## Values of change in volume per atom and distance to the site's neighbours obtained for point defects in crystals that contain zinc

Using SevenNet with SevenNet-l3i5, the change in volume per atom and distance to the site's neighbours were computed for 9 point defects in crystals that contain zinc. The table below summarises the results.

| crystal | crystal structure | defect | change in volume (%) | mean distance to neighbours (Å) |
|---|---|---|---|---|
| Zn3BeO4 | Cm | 16.7% Cu | -0.979 | 1.9762 |
| ZnO | wurtzite | Pd-doped, cell of 36 atoms | 1.155 | 2.2212 |
| MnZnS2 | P3m1 | 25% Cu | -3.857 | 2.3211 |
| Zn4TeSe3 | P-43m | P-doped, cell of 32 atoms | -1.938 | 2.3284 |
| ZnCdTe2 | P3m1 | 5.56% As | -0.874 | 2.5613 |
| ZnS | P3m1 | 4.17% Cl | 0.805 | 2.5946 |
| MgZnSe2 | R-3m | Cu-doped, cell of 28 atoms | -0.786 | 2.6494 |
| ZnCd2S3 | P3m1 | Sb-doped, cell of 24 atoms | 3.326 | 2.7576 |
| Zn3Cd2S5 | R3m | 20% Sb | 5.121 | 2.8347 |

The largest distance to the site's neighbours in the table was that of Zn3Cd2S5 with 20% Sb (2.8347 Å), and the smallest was that of Zn3BeO4 with 16.7% Cu (1.9762 Å). The table showed a tendency for the distance to the site's neighbours to be larger in crystals where the change in volume per atom was larger. One exception was Pd-doped ZnO, whose change in volume per atom of 1.155 % was larger than the -0.874 % of ZnCdTe2 with 5.56% As, while its distance to the site's neighbours, 2.2212 Å, was smaller than that of ZnCdTe2 with 5.56% As, 2.5613 Å. A mean distance to the site's neighbours of 2.7179 Å was found for the 3 crystals that contain cadmium, against 2.3485 Å for the rest.